The table lists the calculated density, band gap, volume per atom and formation energy of 6 crystals that contain rubidium, obtained at the PBE level with VASP 6.6.1.

| crystal | density (g/cm³) | band gap (eV) | volume per atom (Å³) | formation energy (eV/atom) |
|---|---|---|---|---|
| RbCd2Hg2As3 (P-4m2) | 7.128 | 0.000 | 27.264 | −0.072 |
| RbMgScN2 (P-4m2) | 2.954 | 1.286 | 20.546 | −0.796 |
| CsRbAu2Se2 (Amm2) | 5.651 | 1.659 | 37.726 | −0.776 |
| RbLaTi2O6 (P4/mmm) | 5.556 | 1.718 | 12.436 | −3.020 |
| Rb6AlInO6 (Cm) | 4.071 | 1.921 | 21.868 | −1.630 |
| Rb3Ag2AuC6N6 (P-1) | 2.769 | 3.264 | 27.490 | −0.098 |

Where the band gap was larger, the density was usually lower. One exception was RbLaTi2O6 compared with RbMgScN2. Its band gap was larger, at 1.718 eV versus 1.286 eV, but its density, at 5.556 g/cm³, was higher than the 2.954 g/cm³ of RbMgScN2. Among these crystals, Rb3Ag2AuC6N6 had the largest band gap, at 3.264 eV, and RbCd2Hg2As3 the smallest, at 0.000 eV.